The following table gathers calculated mean nearest-neighbour distance and interlayer binding energy for 10 sheets that contain selenium. The calculations were performed in UPET at the PET-OMat-S+D3(BJ) level.

\begin{tabular}{lrrr}
\hline
crystal & form & mean nearest-neighbour distance (Å) & binding energy of the two layers (J/m²) \\
\hline
HfSe2 & parallel, Se over a deeper Se & 2.670 & 0.397 \\
Al2TeSe & parallel, Se over Te & 2.553 & 0.180 \\
WTeSe & parallel, Te over W & 2.607 & 0.556 \\
GaInSeS & turned 180°, Se over In & 2.511 & 0.300 \\
SnSeS & turned 180°, Se over S & 2.641 & 0.197 \\
WSeS & parallel, S over W & 2.453 & 0.531 \\
InSbTeSe2 & turned 180°, Te over Se & 2.844 & 0.245 \\
Bi2Se3 & parallel, Se over Se & 2.901 & 0.182 \\
GeSeS & turned 180°, S over Se & 2.478 & 0.213 \\
Sc2CdSe4 & parallel, Se over a deeper Se & 2.554 & 0.302 \\
\hline
\end{tabular}

The mean nearest-neighbour distance does not appear to follow the interlayer binding energy in any consistent way here. The mean nearest-neighbour distance ranges from 2.453 Å for WSeS to 2.901 Å for Bi2Se3.